# Computed maximum zone-centre phonon frequency without LO shift and net spin moment per atom for crystals that contain iron

Using PBE as implemented in GPAW, we computed the maximum zone-centre phonon frequency without LO shift and net spin moment per atom of 6 crystals that contain iron. The table below summarizes these values. The mean atomic mass in the table is not a calculated result, but follows directly from the chemical formula.

| crystal | structure | mean atomic mass (u) | max. phonon at Γ, no LO shift (cm⁻¹) | net moment per atom (μB) |
|---|---|---|---|---|
| Rb2NaFeF6 | Fm-3m | 36.38 | 491 | 0.50 |
| ZnFeCo2 | P4/mmm | 59.77 | 280 | 1.26 |
| Fe3Ge | Cu3Au type | 60.04 | 277 | 1.59 |
| FeCu3 | Cu3Au type | 61.62 | 240 | 0.66 |
| InFe3 | Cu3Au type | 70.59 | 261 | 1.77 |
| FePt | CsCl type | 125.46 | 162 | 1.73 |

Of all the entries, InFe3 reaches the largest net spin moment per atom, 1.77 μB, whereas Rb2NaFeF6 shows the smallest, 0.50 μB. There is a broad tendency for the net spin moment per atom to be larger in crystals whose mean atomic mass is higher. An exception is FeCu3: its mean atomic mass is higher than that of ZnFeCo2 (61.62 u against 59.77 u), yet its net spin moment per atom is smaller (0.66 μB against 1.26 μB).